Crystals of space group I4/mmm that contain aluminium: Young's modulus, c-axis Drude plasma energy and heat capacity at 300 K

Calculated values of Young's modulus, c-axis Drude plasma energy and heat capacity at 300 K for 9 crystals of space group I4/mmm that contain aluminium follow. Method: PBEsol. Program: VASP 6.6.1.

| crystal | Young's modulus (GPa) | c-axis Drude plasma energy (eV) | isobaric heat capacity at 300 K (J/(K·mol of atoms)) |
|---|---|---|---|
| Al3Cu | 96.8 | 10.1 | 24.16 |
| HfAl3 | 212.5 | 4.6 | 23.00 |
| TaAl3 | 260.4 | 2.1 | 22.32 |
| Al3Ru2 | 284.8 | 3.0 | 22.24 |
| Al | 84.9 | 12.5 | 23.85 |
| Al3W2 | 172.2 | 4.0 | 22.92 |
| BaAl4 | 85.5 | 2.5 | 23.52 |
| TiAl3 | 216.7 | 4.0 | 22.48 |
| Al3Ag | 70.7 | 9.9 | 24.71 |

Where the heat capacity at 300 K is higher, the Young's modulus is usually lower. Compare Al3Cu and Al: heat capacity at 300 K 24.16 J/(K·mol of atoms) against 23.85 J/(K·mol of atoms), Young's modulus 96.8 GPa against 84.9 GPa. Despite the higher heat capacity at 300 K, Al3Cu has the higher Young's modulus. The highest heat capacity at 300 K belongs to Al3Ag, at 24.71 J/(K·mol of atoms). The lowest heat capacity at 300 K belongs to Al3Ru2, at 22.24 J/(K·mol of atoms).